Density and volume per atom computed for crystals of four elements

Here are 10 crystals of four elements with their density and volume per atom. The values were calculated with revPBE+D3(BJ), using VASP. I should add that the mean atomic mass was not calculated in the runs. You get it from the formula alone.

| crystal | mean atomic mass (u) | density (g/cm³) | volume per atom (Å³) |
|---|---|---|---|
| AlInAsP (Pmm2) | 62 | 4.3 | 23.67 |
| AlInBiP (Pmm2) | 95 | 5.7 | 27.91 |
| MgAgHgSn (F-43m) | 113 | 9.0 | 20.77 |
| MgCdAgSn (F-43m) | 91 | 7.3 | 20.68 |
| BaAlSiH (P3m1) | 48 | 4.0 | 20.16 |
| In2Ag3BiO6 (C2/m) | 72 | 7.4 | 16.01 |
| CaGaGeH (P3m1) | 46 | 4.5 | 16.81 |
| MgInAgSn (F-43m) | 91 | 6.9 | 21.88 |
| Sb8Te10SeS (P-1) | 118 | 6.6 | 29.64 |
| Al2Ga3InSb6 (P3m1) | 92 | 5.2 | 29.51 |

As a rough guide, the crystals whose mean atomic mass is higher are mostly also the ones whose volume per atom is larger. Compare MgCdAgSn with AlInAsP: the mean atomic mass is 91 u for MgCdAgSn and 62 u for AlInAsP, so MgCdAgSn has the higher mean atomic mass. Even so, its volume per atom of 20.68 Å³ is smaller than the 23.67 Å³ of AlInAsP. Another pair that does not fit is MgAgHgSn and Al2Ga3InSb6. Although MgAgHgSn has the higher mean atomic mass, at 113 u versus 92 u, its volume per atom is smaller: 20.77 Å³ against 29.51 Å³ for Al2Ga3InSb6. With a mean atomic mass of 91 u, MgCdAgSn is very close to Al2Ga3InSb6 at 92 u. Even so, the volume per atom of MgCdAgSn is 20.68 Å³, clearly apart from the 29.51 Å³ of Al2Ga3InSb6. The 4 crystals that contain silver have a mean volume per atom of 19.84 Å³, the others one of 24.62 Å³. The volume per atom ranges from 16.01 Å³ for In2Ag3BiO6 up to 29.64 Å³ for Sb8Te10SeS.